Using PBEsol as implemented in VASP 6.6.1, we computed the maximum atomic spin moment and outward shift of the neighbours of 18 cobalt vacancies, and the table shows them side by side.

| crystal | crystal structure | defect | max. spin moment of an atom (μB) | mean outward shift of neighbours (Å) |
|---|---|---|---|---|
| CoCu5 | R-3m | Co vacancy, cell of 23 atoms | 1.464 | -0.149 |
| LiCoO2 | R-3m | Co vacancy, cell of 27 atoms | 0.357 | 0.175 |
| Al2CoCu | P4/mmm | Co vacancy, cell of 31 atoms | 0.001 | -0.059 |
| LiCo3O6 | C2/m | Co vacancy (site 1 of 2), cell of 29 atoms | 0.833 | 0.131 |
| CaCo2As2 | I4/mmm | Co vacancy, cell of 24 atoms | 0.646 | -0.152 |
| NaCoO2 | R-3m | Co vacancy, cell of 27 atoms | 0.357 | 0.214 |
| CoO | R-3m | Co vacancy, cell of 27 atoms | 2.314 | 0.122 |
| FeCo2WSb2 | Pmma | Co vacancy (next to 2 Fe, 5 Sb and 4 W), cell of 23 atoms | 2.500 | -0.015 |
| CoCO3 | R-3c | Co vacancy, cell of 29 atoms | 2.657 | 0.175 |
| FeCo | CsCl type | Co vacancy, cell of 31 atoms | 2.742 | -0.089 |
| Na2AlCoO4 | C2/m | Co vacancy, cell of 31 atoms | 0.788 | 0.219 |
| BaCoO3 | P6_3/mmc | Co vacancy, cell of 29 atoms | 1.286 | 0.171 |
| CoNi | P4/mmm | Co vacancy, cell of 31 atoms | 1.729 | -0.017 |
| Al2CoO4 | spinel | Co vacancy, cell of 27 atoms | 2.799 | 0.061 |
| Al2CoIr | P4/mmm | Co vacancy, cell of 31 atoms | 0.102 | -0.049 |
| Al2Co | CdI2 type | Co vacancy, cell of 26 atoms | 0.507 | -0.071 |
| Fe7Co | Im-3m | Co vacancy, cell of 31 atoms | 2.351 | -0.064 |
| CoNi2O3 | P-3m1 | Co vacancy, cell of 23 atoms | 2.206 | 0.149 |

In this table, outward shift of the neighbours and maximum atomic spin moment show no clear relation. The 3 crystals that contain iron have a mean maximum atomic spin moment of 2.531 μB, against 1.203 μB for the rest. The largest maximum atomic spin moment in the table belongs to the Co vacancy in Al2CoO4, at 2.799 μB, and the smallest maximum atomic spin moment to the Co vacancy in Al2CoCu, at 0.001 μB.